Crystals of space group P4/nmm: formation energy, elastic constant C11 and lattice parameter a

For 6 crystals of space group P4/nmm, the formation energy, elastic constant C11 and lattice parameter a given here were calculated with rVV10, using the unnamed plane-wave code.

```
crystal  formation energy (eV/atom)  C11 (GPa)  a (Å)
SrCdPF                      -1.8879        118   4.25
CdPbPF                      -0.8808        106   4.25
CaCdPF                      -1.8105        123   4.14
SnO                         -1.4408         90   3.89
GeSnO2                      -1.3109         96   3.78
TiNbSe                      -0.7097        195   3.39
```

In this table, the formation energy and the elastic constant C11 show no clear relation to each other. The elastic constant C11 is highest for TiNbSe and lowest for SnO, with values of 195 GPa and 90 GPa.